### Crystals that contain gallium: density and mean nearest-neighbour distance

Here are the density and mean nearest-neighbour distance of 13 crystals that contain gallium, as obtained from SevenNet-l3i5+D3(BJ) calculations with SevenNet 0.13.0.

```
crystal            density (g/cm³)  mean nearest-neighbour distance (Å)
Al2GaBi3 (Imm2)               6.41                               2.7563
Ga4In4Se7S (P3m1)             5.12                               2.5485
Ga5Sb3As2 (R3m)               5.57                               2.5272
GaSe (P-6m2)                  5.03                               2.4592
Ga2InP3 (P6_3mc)              4.38                               2.3949
GaSeBr7 (Pc)                  3.88                               2.3630
Sc3GaN4 (P-3m1)               4.26                               2.0951
ScGaO3 (R3m)                  4.60                               2.0341
MgGaInO4 (R3m)                5.47                               1.9959
Zn2AlGa3O8 (R-3m)             5.68                               1.9595
Sc2AlGaO6 (P-6m2)             4.36                               1.9429
Ga2O3 (R-3c)                  6.29                               1.9401
ScAl2GaN4 (P-42m)             4.02                               1.9355
```

GaSeBr7 sits at the low end with a density of 3.88 g/cm³, and Al2GaBi3 at the high end with 6.41 g/cm³. Sorting by density does not put the mean nearest-neighbour distance in any recognizable order. Of these crystals, 4 contain scandium. Their mean density is 4.31 g/cm³, while the others have a mean of 5.31 g/cm³. Ga5Sb3As2 and MgGaInO4 have nearly the same density (5.57 g/cm³ and 5.47 g/cm³), but clearly different mean nearest-neighbour distances: 2.5272 Å and 1.9959 Å.